Below you'll find minimum direct gaps for 18 crystals of three elements. These are calculated values (revTPSS, run in VASP 6.6.1). For the geometries, I used structures that had already been relaxed with HSE06, a different method. Mean atomic mass is just worked out from the formula, so it isn't a computed result like the other columns.

| crystal | structure | minimum direct gap (eV) | mean atomic mass (u) |
|---|---|---|---|
| SnPbO3 | I4/mcm | 2.35 | 74.78 |
| CaSnO3 | I4/mcm | 2.59 | 41.36 |
| Ag2GeS3 | Cmc2_1 | 0.94 | 64.09 |
| ZnSnO3 | I4/mcm | 0.71 | 46.42 |
| Mg2PN3 | Cmc2_1 | 4.45 | 20.27 |
| CuBSe2 | I-42d | 1.43 | 58.07 |
| Mg6Te5Se | C2/m | 0.76 | 71.90 |
| MgGeO3 | R-3 | 4.44 | 28.99 |
| Ca4Bi2O | I4/mmm | 1.16 | 84.90 |
| ZnMoO4 | P2/c | 2.45 | 37.55 |
| Al2Ga3As5 | Imm2 | 1.21 | 63.77 |
| Ga3Sb2As5 | Imm2 | 1.17 | 82.73 |
| SrSnO3 | I4/mcm | 2.09 | 50.87 |
| Sr2MgSb2 | Cmc2_1 | 1.17 | 88.61 |
| ZnGeO3 | R-3 | 2.77 | 37.20 |
| CdPb5S6 | C2/m | 0.91 | 111.73 |
| CdSn5S6 | C2/m | 0.30 | 74.86 |
| CdGeP2 | I-42d | 0.99 | 61.75 |

Going up in mean atomic mass, the minimum direct gap mostly goes down: a higher mean atomic mass tends to come with a smaller minimum direct gap. One exception is SnPbO3 compared with ZnSnO3: the mean atomic mass of SnPbO3 is higher (74.78 u against 46.42 u), but its minimum direct gap is larger, at 2.35 eV against 0.71 eV. At the top end for minimum direct gap is Mg2PN3 with 4.45 eV. At the bottom is CdSn5S6 with 0.30 eV.